With PBEsol+D3(BJ) in GPAW, the minimum direct gap, ionisation energy and electron affinity were calculated for 7 films with (10-10) faces. The table collects the results. The geometries come from an earlier relaxation with PBE.

| crystal | crystal structure | film | minimum direct gap (eV) | ionisation energy (eV) | electron affinity (eV) |
|---|---|---|---|---|---|
| ZnO(10-10) | wurtzite | 11.4 Å | 0.9 | 5.905 | 5.05 |
| InP(10-10) | wurtzite | 14.6 Å | 0.8 | 5.173 | 4.38 |
| Cd3Te2S(10-10) | – | 12 Å, S at the surface | 0.9 | 5.580 | 4.69 |
| AlN(10-10) | wurtzite | 5.4 Å | 2.7 | 5.727 | 3.14 |
| Cd3Te2Se(10-10) | – | 12 Å, Se at the surface | 1.0 | 5.567 | 4.55 |
| CdTe(10-10) | – | 12 Å, Te at the surface | 1.1 | 5.359 | 4.23 |
| SiC(10-10) | P6_3mc | 8.0 Å, H-capped | 2.7 | 4.901 | 2.18 |

A mean minimum direct gap of 1.0 eV is found for the 3 crystals that contain cadmium, and one of 1.8 eV for all others. On the whole, electron affinity and minimum direct gap move in opposite directions: where the electron affinity is larger, the minimum direct gap tends to be smaller. For ZnO(10-10) and InP(10-10) the tendency is reversed: electron affinity 5.05 eV against 4.38 eV, minimum direct gap 0.9 eV against 0.8 eV, so ZnO(10-10) has the larger electron affinity but the larger minimum direct gap.